The table below lists 14 crystals that contain arsenic with their formation energy and maximum zone-centre phonon frequency without LO shift. All values were calculated with PET-MAD-S 1.6 in UPET.

```
crystal     structure  formation energy (eV/atom)  max. phonon at Γ, no LO shift (cm⁻¹)
Sc2AlGaAs4     P4/mmm                       −0.79                                 247.9
Al5Sb3As2         R3m                       −0.36                                 360.3
AgAsF4           Cmmm                       −1.69                                 464.9
GaInAs2           R3m                       −0.38                                 242.5
BeHgSn2As4        I-4                       −0.14                                 482.6
Ga2SbAs          P3m1                       −0.30                                 252.8
TaNbAs2            Pc                       −0.71                                 277.9
GaIn2AsP2       P-3m1                       −0.06                                 253.1
NbAsSe4          Cmmm                       −0.29                                 228.6
AlBAsN           P3m1                       −0.40                                1131.0
Pd3Pb2As         R-3m                       −0.26                                 185.1
B4SbAs2P          R3m                       −0.02                                 745.7
Zr2As2S      P6_3/mmc                       −1.08                                 272.0
GaIn2As2N        Imm2                       −0.13                                 429.9
```

Knowing the maximum zone-centre phonon frequency without LO shift of one of these crystals tells you little about its formation energy. The formation energy ranges from −1.69 eV/atom for AgAsF4 up to −0.02 eV/atom for B4SbAs2P.